The band gap and ionisation energy shown below were computed for 18 single layers using vdW-DF-cx in SIESTA. The crystal structures entering these calculations had been relaxed with PBE+D3(BJ) in a prior step.

```
crystal    band gap (eV)  ionisation energy (eV)
Ga3SeS2             2.35                    6.01
Bi2Te2Se            0.99                    5.45
WMoS4               1.84                    5.99
PtSnSe4             0.87                    5.61
HfS2                1.15                    6.29
BiSbTeSe2           0.97                    5.74
Ti2Sn3S10           0.86                    6.45
InS                 1.96                    6.30
ZrHf3S8             1.08                    6.31
Bi2Te3              1.15                    5.40
Sb2Se3              0.90                    5.23
Sc2Te3              0.47                    5.23
MnBi2Te4            0.79                    4.67
SnS2                1.51                    6.82
ZrHfS4              1.03                    6.31
PtO2                1.67                    7.11
Sb2Te3              0.85                    5.00
LuYCl6              4.93                    8.11
```

Among these crystals, LuYCl6 has the highest ionisation energy, at 8.11 eV, while MnBi2Te4 has the lowest, at 4.67 eV. On the whole, the band gap is larger where the ionisation energy is higher, although the trend is not strict. An example of an exception is provided by Ti2Sn3S10 and Bi2Te3. The ionisation energy is higher for Ti2Sn3S10 (6.45 eV) than for Bi2Te3 (5.40 eV), but the band gap is smaller for Ti2Sn3S10, at 0.86 eV against 1.15 eV.